Table of minimum direct gap, maximum zone-centre phonon frequency without LO shift, density and minimum optical phonon frequency for crystals that contain beryllium

The table below lists the minimum direct gap, maximum zone-centre phonon frequency without LO shift, density and minimum optical phonon frequency of 6 crystals that contain beryllium. All values were calculated with r2SCAN in GPAW 26.7.0.

| crystal | structure | minimum direct gap (eV) | max. phonon at Γ, no LO shift (cm⁻¹) | density (g/cm³) | min. optical phonon at Γ (cm⁻¹) |
|---|---|---|---|---|---|
| Sc2BeP2S | P-6m2 | 1.475 | 931.38 | 2.50 | 39 |
| Sc2BeP2Se | P-6m2 | 1.684 | 922.46 | 2.97 | 51 |
| Sc2BeP2Te | P-6m2 | 1.617 | 909.77 | 3.30 | 65 |
| NaBeSb | P6_3/mmc | 1.942 | 532.30 | 3.69 | 50 |
| CaBe2As2 | P-3m1 | 1.741 | 479.97 | 3.89 | 95 |
| Zn3BeTe4 | P3m1 | 2.138 | 461.21 | 5.53 | 38 |

Ranking the crystals by density and by maximum zone-centre phonon frequency without LO shift gave the same list, only turned upside down. Averaged over the 3 crystals that contain phosphorus, the density was 2.92 g/cm³. For the other crystals it was 4.37 g/cm³.

In the series Sc2BeP2S 2.50 g/cm³, Sc2BeP2Se 2.97 g/cm³, Sc2BeP2Te 3.30 g/cm³, only one element changed, moving down a group of the periodic table, and the density increased at every step. Zn3BeTe4 came out with the highest density, 5.53 g/cm³, and Sc2BeP2S with the lowest density, 2.50 g/cm³.

The calculations did not establish whether all of the crystals can be synthesised, and some of them are known only on paper.